**Comparing minimum direct gaps across crystals that contain magnesium**

Below are 7 crystals that contain magnesium. Their minimum direct gaps come from calculations with MN15 in VASP. The crystal structures were relaxed with r2SCAN before these calculations. The column with the mean atomic mass needs no calculation. The formula is enough to find it.

```
crystal	structure	minimum direct gap (eV)	mean atomic mass (u)
MgSO4	Cmcm	9.6	20.06
CaMg2PN	P4/mmm	2.6	26.73
CaMg2AsN	P4/mmm	2.3	35.52
Mg2SeS	I-42d	5.2	39.91
Mg2SeS	R-3m	5.5	39.91
CaMg2SbN	P4/mmm	2.3	44.89
CaMg2BiN	P4/mmm	1.6	62.34
```

The largest minimum direct gap belongs to MgSO4, with 9.6 eV. The smallest minimum direct gap belongs to CaMg2BiN, with 1.6 eV. In most cases, a higher mean atomic mass goes with a smaller minimum direct gap. There may be exceptions. Mg2SeS (R-3m) and CaMg2PN go against this trend. The mean atomic mass of Mg2SeS (R-3m) is higher (39.91 u against 26.73 u). But its minimum direct gap is larger (5.5 eV against 2.6 eV). We split the table into two groups. The 4 crystals that contain calcium have a mean minimum direct gap of 2.2 eV. The others average 6.8 eV.